# Worked example: mean nearest-neighbour distance and band gap of crystals of space group P6_3/mmc

The table holds calculated mean nearest-neighbour distance and band gap for 13 crystals of space group P6_3/mmc. The method was vdW-DF-cx, and the program was SIESTA 5.4.2. The mean atomic mass needs no calculation of the crystal. The formula is enough.

| crystal | mean atomic mass (u) | mean nearest-neighbour distance (Å) | band gap (eV) |
|---|---|---|---|
| Sn | 119 | 2.8527 | 0.00 |
| Ag | 108 | 2.8839 | 0.00 |
| Rh | 103 | 2.6859 | 0.00 |
| Y2In | 98 | 3.1666 | 0.00 |
| MgI2 | 93 | 2.8601 | 1.06 |
| WS2 | 83 | 2.4169 | 0.91 |
| Sc2In | 68 | 2.9665 | 0.00 |
| Cu | 64 | 2.5220 | 0.00 |
| MgBr2 | 61 | 2.6135 | 2.16 |
| MoS2 | 53 | 2.4113 | 0.81 |
| InCuO2 | 53 | 1.9327 | 0.23 |
| MgCl2 | 32 | 2.4461 | 3.44 |
| MgF2 | 21 | 1.9540 | 5.53 |

There is a trend. A higher mean atomic mass tends to go with a smaller band gap. Compare MgI2 and Cu. The mean atomic mass is higher for MgI2, 93 u against 64 u. Still, the band gap of MgI2 is larger, 1.06 eV against 0.00 eV. On average, the band gap is 3.05 eV for the crystals that contain magnesium, of which there are 4. It is 0.22 eV for the rest.